### Crystals of three elements, calculated mean nearest-neighbour distance and formation energy

The table below lists the mean nearest-neighbour distance and formation energy of 12 crystals of three elements, calculated with AM05 in SIESTA. The column for mean atomic mass came from the formula alone, not from the calculations.

| crystal | mean nearest-neighbour distance (Å) | mean atomic mass (u) | formation energy (eV/atom) |
|---|---|---|---|
| La5YO9 (P3m1) | 2.39 | 61.83 | -3.4890 |
| MgTi2O5 (Pmmn) | 1.85 | 25.00 | -3.0182 |
| LuGaO3 (R3c) | 2.00 | 58.54 | -2.6900 |
| Ti2SN2 (Cmc2_1) | 1.97 | 31.16 | -1.3871 |
| Mg4Se3S (P3m1) | 2.54 | 45.77 | -1.2476 |
| Zn2SeS (F-43m) | 2.36 | 60.45 | -0.6976 |
| Zn4Se3S (P3m1) | 2.42 | 66.31 | -0.6156 |
| Zn5TeS4 (I-4m2) | 2.40 | 58.27 | -0.5789 |
| TaVSe5 (P2/m) | 2.44 | 89.54 | -0.2969 |
| WSiGe (I4mm) | 2.63 | 94.85 | -0.2219 |
| Si2Ge3Sn (I-4m2) | 2.47 | 65.46 | 0.0630 |
| GaAu5P (P4/mmm) | 2.67 | 155.08 | 0.0676 |

At the top of the range for mean nearest-neighbour distance was GaAu5P with 2.67 Å. At the bottom was MgTi2O5 with 1.85 Å. On the whole, the mean nearest-neighbour distance tended to be larger where the formation energy was higher. An exception to this was found in Ti2SN2 compared with La5YO9: -1.3871 eV/atom against -3.4890 eV/atom for the formation energy, which is higher for Ti2SN2, but 1.97 Å against 2.39 Å for the mean nearest-neighbour distance, which is smaller for Ti2SN2. We saw the same kind of deviation for Zn5TeS4 and Mg4Se3S. Here Zn5TeS4 showed the higher formation energy (-0.5789 eV/atom, compared with -1.2476 eV/atom for Mg4Se3S), but the mean nearest-neighbour distance computed for Zn5TeS4, 2.40 Å, was smaller than the 2.54 Å computed for Mg4Se3S.